Crystals that contain hafnium: effective electron mass and minimum direct gap

This table gives the effective electron mass and minimum direct gap of 13 crystals that contain hafnium. The values come from PBEsol calculations run in ABINIT. No calculation was needed for the mean atomic mass. The formula determines it.

```
crystal	structure	electron mass (mₑ)	mean atomic mass (u)	minimum direct gap (eV)
Mg2HfTiO6	I4/m	0.35	37.1	2.62
Zr3HfS8	P-43m	0.37	59.1	0.85
HfZnO3	R3c	0.40	58.4	3.58
HfGeO4	P-42_1m	0.43	52.5	2.55
RbHf2GaO6	P4/mmm	0.44	60.8	1.85
BaSrHf2O6	Fm-3m	0.46	67.8	3.67
RbHf2AlO6	P4/mmm	0.47	56.5	2.54
CaHfO3	cubic perovskite	0.49	53.3	3.97
SrHfO3	Imma	0.57	62.8	4.10
HfO2	P3_121	0.61	70.2	4.62
HfO2	rutile	0.72	70.2	3.96
Zr2HfO6	Immm	0.80	50.8	3.58
ZrHf3O8	I-42m	0.81	62.9	4.40
```

The largest minimum direct gap in the table belongs to HfO2 (P3_121), at 4.62 eV. The smallest belongs to Zr3HfS8, at 0.85 eV. As a rule, a larger effective electron mass comes with a larger minimum direct gap. The trend is clear but not strict. RbHf2AlO6 and HfZnO3 go against this tendency. RbHf2AlO6 has the larger effective electron mass of the two (0.47 mₑ against 0.40 mₑ). Yet its minimum direct gap is smaller (2.54 eV against 3.58 eV).